# Volume per atom and density calculated for crystals of space group P-43m

The following table contains calculated values of volume per atom and density for 12 crystals of space group P-43m. The calculations were carried out in UPET with PET-MAD-S 1.6. Unlike the other values, the mean atomic mass is not a calculated result. It is taken from the formula.

```
crystal,volume per atom (Å³),mean atomic mass (u),density (g/cm³)
Ga4BiP3,22.86,72.6,5.3
Y3SiBrN4,16.05,47.9,5.0
NbCu3Se4,22.78,74.9,5.5
Si3Ge5,21.76,55.9,4.3
VCu3Se4,21.96,69.7,5.3
TaCu3Se4,22.81,85.9,6.3
Si3Ge4Pb,23.70,72.7,5.1
Si3C5,9.11,18.0,3.3
MgZn3O4,11.80,35.6,5.0
Ca4Cl5F3,21.05,32.9,2.6
Hg3PbS4,28.28,117.2,6.9
Sc2Hg3Sb4,32.36,131.0,6.7
```

Of all crystals in the table, Sc2Hg3Sb4 has the largest volume per atom, 32.36 Å³, while Si3C5 has the smallest volume per atom, 9.11 Å³. As a rule, crystals with a higher mean atomic mass are seen to have a larger volume per atom as well, although there are exceptions.

Not all crystals follow the trend, as NbCu3Se4 and Ga4BiP3 show. The mean atomic mass is higher for NbCu3Se4 (74.9 u versus 72.6 u), but the volume per atom of NbCu3Se4, 22.78 Å³, is smaller than that of Ga4BiP3, 22.86 Å³. Another exception is seen when TaCu3Se4 is compared with Si3Ge4Pb. Although the mean atomic mass of TaCu3Se4 is higher (85.9 u versus 72.7 u), the volume per atom of TaCu3Se4 is smaller, with 22.81 Å³ against 23.70 Å³. A single element is replaced by the next one down its group in the series VCu3Se4 21.96 Å³, NbCu3Se4 22.78 Å³, TaCu3Se4 22.81 Å³. At each step, the volume per atom rises.